Table of distance to the site's neighbours, substitution energy and change in volume per atom for germanium-doped crystals

The distance to the site's neighbours, substitution energy and change in volume per atom in this table rest on calculations with MACE-MPA-0 in MACE and cover 9 germanium-doped crystals.

```
crystal	crystal structure	defect	mean distance to neighbours (Å)	substitution energy (eV)	change in volume (%)
Ga2InN3	P3m1	Ge-doped, cell of 24 atoms	1.8956	-0.820	-2.714
Al2GaIn2N5	R3m	Ge-doped, cell of 30 atoms	1.8926	-1.141	-1.784
Ca3TiBi2C	P-6m2	Ge-doped, cell of 28 atoms	3.4665	0.417	-1.321
GaHg2PtPb2	R-3m	Ge-doped, cell of 24 atoms	2.9641	0.457	-0.132
Sc5InN6	Cmmm	Ge-doped, cell of 24 atoms	2.4849	5.588	6.874
Hf3Si3N8	C2	Ge-doped, cell of 28 atoms	1.9567	1.677	1.519
MgAl2O4	spinel	Ge-doped, cell of 56 atoms	1.9482	4.781	0.608
AlInCu2O4	R-3m	Ge-doped, cell of 32 atoms	2.0194	3.845	0.971
ZrHfSi2O8	I-4	Ge-doped, cell of 24 atoms	1.7802	3.152	1.670
```

- Crystals with a larger change in volume per atom tend to have a higher substitution energy as well, though not in every case.
- Compared with Ge-doped MgAl2O4, Ge-doped Hf3Si3N8 has a larger change in volume per atom (1.519 % against 0.608 %) and still a substitution energy that is lower (1.677 eV against 4.781 eV).
- Of all entries, Ge-doped Sc5InN6 has the highest substitution energy (5.588 eV) and Ge-doped Al2GaIn2N5 the lowest substitution energy (-1.141 eV).
- A mean substitution energy of -0.501 eV holds for the 3 crystals that contain gallium, against 3.243 eV for the rest.